**Computed values of electron affinity and minimum direct gap for films with (11-20) faces**

Calculations with HSE06@PBE in GPAW were carried out for 11 films with (11-20) faces. The table gives the resulting electron affinity and minimum direct gap. The crystal structures were relaxed beforehand with PBEsol.

| crystal | crystal structure | film | electron affinity (eV) | minimum direct gap (eV) |
|---|---|---|---|---|
| LiBiO3(11-20) | R-3c | 10.8 Å | 7.46 | 1.246 |
| KNaF2(11-20) | R-3m | 7.0 Å | 0.89 | 6.831 |
| Na2HCl(11-20) | R-3m | 5.6 Å | 1.33 | 4.014 |
| Ag2BrCl(11-20) | R-3m | 5.9 Å | 4.40 | 2.218 |
| Li2HCl(11-20) | R-3m | 8.3 Å | 1.42 | 4.596 |
| LaAgO2(11-20) | R-3m | 3.8 Å | 1.56 | 4.187 |
| Zn3Te2S(11-20) | P3m1 | 8.3 Å | 3.22 | 2.706 |
| Zn3Te2Se(11-20) | P3m1 | 6.3 Å | 3.47 | 2.669 |
| AlBN2(11-20) | P3m1 | 12.8 Å | 2.27 | 3.089 |
| BaTlSiH(11-20) | P3m1 | 6.8 Å | 3.42 | 0.923 |
| Al2CS(11-20) | P3m1 | 6.9 Å | 3.01 | 2.490 |

There is a general tendency for the electron affinity to be smaller in crystals whose minimum direct gap is larger. The tendency does not hold for Ag2BrCl(11-20) and BaTlSiH(11-20). Although the minimum direct gap of Ag2BrCl(11-20) is larger (2.218 eV, compared with 0.923 eV), its electron affinity of 4.40 eV is larger than the 3.42 eV of BaTlSiH(11-20). KNaF2(11-20) shows the largest minimum direct gap, 6.831 eV, whereas BaTlSiH(11-20) shows the smallest, 0.923 eV.